# Computed volume per atom, minimum optical phonon frequency, formation energy and maximum zone-centre phonon frequency without LO shift for a set of crystals of space group Cmmm that contain silicon

The table below lists the volume per atom, minimum optical phonon frequency, formation energy and maximum zone-centre phonon frequency without LO shift of 6 crystals of space group Cmmm that contain silicon, all calculated with MACE-MPA-0 in MACE 0.3.16.

| crystal | volume per atom (Å³) | min. optical phonon at Γ (cm⁻¹) | formation energy (eV/atom) | max. phonon at Γ, no LO shift (cm⁻¹) |
|---|---|---|---|---|
| MoSiGe | 14.555 | 157.39 | -0.30 | 370.88 |
| NbW3Si8 | 13.683 | 113.08 | -0.40 | 409.90 |
| HfSi2SnO8 | 10.170 | 104.21 | -2.64 | 841.83 |
| TiTaSi2 | 15.144 | 51.53 | -0.38 | 354.68 |
| TaSi | 15.504 | -81.86 | -0.23 | 320.36 |
| SiGeS2O2 | 13.519 | -82.17 | -0.98 | 750.61 |

The two ends of the range in volume per atom are marked by TaSi, with 15.504 Å³, and by HfSi2SnO8, with 10.170 Å³. Without exception, a crystal ranked above another by volume per atom is ranked below it by maximum zone-centre phonon frequency without LO shift. Although the volume per atom of NbW3Si8 (13.683 Å³) is close to that of SiGeS2O2 (13.519 Å³), the maximum zone-centre phonon frequency without LO shift is 409.90 cm⁻¹ for the one and 750.61 cm⁻¹ for the other.

It is worth reading the phonon table with one convention in mind. Imaginary frequencies are listed as negative numbers, and a structure that has one is not stable in this form.